Below are maximum shift of a host atom and maximum atomic spin moment of 9 point defects in crystals that contain oxygen. They come from LDA calculations run in the unnamed plane-wave code.

| crystal | crystal structure | defect | max. shift of a host atom (Å) | max. spin moment of an atom (μB) |
|---|---|---|---|---|
| CoO | R-3m | O vacancy, cell of 27 atoms | 0.14 | 2.136 |
| ZnBe5O6 | Cm | Be vacancy (site 5 of 5), cell of 35 atoms | 0.25 | 0.244 |
| Ba3TiO5 | I4/mcm | Ba vacancy (10-fold site), cell of 35 atoms | 0.30 | 0.438 |
| InGaZnO4 | R3m | Ga vacancy, cell of 27 atoms | 0.43 | 0.371 |
| HfMnO3 | R3c | Cu interstitial, cell of 41 atoms | 0.58 | 3.717 |
| SiO2 | P3_121 | H interstitial, cell of 28 atoms | 0.67 | 0.074 |
| La2O3 | C2/m | La vacancy, −2.4% biaxial strain in the (10-10) plane, cell of 29 atoms | 0.87 | 0.305 |
| CrPdO2 | C2/m | B interstitial, cell of 33 atoms | 1.53 | 1.951 |
| NaIO4 | I4_1/a | I vacancy, cell of 23 atoms | 1.96 | 0.413 |

No clear pattern links the maximum atomic spin moment to the maximum shift of a host atom in this set. The I vacancy in NaIO4 has the largest maximum shift of a host atom in the table, at 1.96 Å. The O vacancy in CoO has the smallest, at 0.14 Å.